This table lists the band gaps of 12 crystals of four elements, calculated with LDA+U in SIESTA. These calculations start from structures that were relaxed with r2SCAN beforehand. The mean atomic mass column comes straight from the chemical formula, not from the calculations. Keep in mind that these results say nothing about whether each crystal can be made. Some are known only from calculations.

<table>
<tr><th>crystal</th><th>band gap (eV)</th><th>mean atomic mass (u)</th></tr>
<tr><td>Ti2SnPb3O9 (Pm)</td><td>2.5</td><td>65.3</td></tr>
<tr><td>ZrTiPb2O6 (R3m)</td><td>2.8</td><td>64.9</td></tr>
<tr><td>Ba2HfTiO6 (P4mm)</td><td>2.7</td><td>59.7</td></tr>
<tr><td>Ba2TiSnO6 (P4/mmm)</td><td>2.2</td><td>53.7</td></tr>
<tr><td>Zr2InAgO6 (I-42m)</td><td>1.0</td><td>50.1</td></tr>
<tr><td>BaHfAl2O6 (R32)</td><td>3.2</td><td>46.6</td></tr>
<tr><td>ZrAl2PbO6 (P4/mmm)</td><td>1.8</td><td>44.8</td></tr>
<tr><td>Sr2TiSnO6 (Pmm2)</td><td>2.3</td><td>43.8</td></tr>
<tr><td>Ti2InAgO6 (I-42m)</td><td>0.9</td><td>41.4</td></tr>
<tr><td>Sr2ZrTiO6 (Pmm2)</td><td>2.7</td><td>41.0</td></tr>
<tr><td>BaTiAl2O6 (R32)</td><td>1.6</td><td>33.5</td></tr>
<tr><td>MgZrTiO5 (Amm2)</td><td>3.3</td><td>30.4</td></tr>
</table>

The largest band gap in the table belongs to MgZrTiO5, at 3.3 eV, and the smallest band gap belongs to Ti2InAgO6, at 0.9 eV. For this set, the mean atomic mass and the band gap look largely unrelated. The mean atomic mass hardly tells Ti2InAgO6 and Sr2ZrTiO6 apart (41.4 u against 41.0 u). The band gap does, with 0.9 eV against 2.7 eV.